Calculated band gaps of crystals that contain sodium

The band gaps of 9 crystals that contain sodium appear in the table that follows. They come from calculations with LDA, carried out in FLEUR MaX-R8.1. The crystal structures had been relaxed beforehand with PBE. The mean atomic mass is not a result of the calculations. It follows directly from the chemical formula.

| crystal | band gap (eV) | mean atomic mass (u) |
|---|---|---|
| NaF (rock salt) | 5.8 | 21.0 |
| NaHg2 (P6/mmm) | 0.0 | 141.4 |
| NaBr (rock salt) | 3.7 | 51.4 |
| NaMgAs (P4/nmm) | 0.8 | 40.7 |
| NaCd2 (cubic Laves) | 0.0 | 82.6 |
| NaAlO2 (R-3m) | 4.6 | 20.5 |
| NaGdGa6 (P4/mmm) | 0.0 | 74.8 |
| NaPt2 (cubic Laves) | 0.0 | 137.7 |
| Na6CdCl8 (Fm-3m) | 3.8 | 35.6 |

Crystals with a higher mean atomic mass tend, on the whole, to have a smaller band gap. Compare NaF with NaAlO2. The mean atomic mass of NaF is higher (21.0 u against 20.5 u), while its band gap is larger (5.8 eV against 4.6 eV). Band gaps obtained with LDA tend to be smaller than the measured gaps.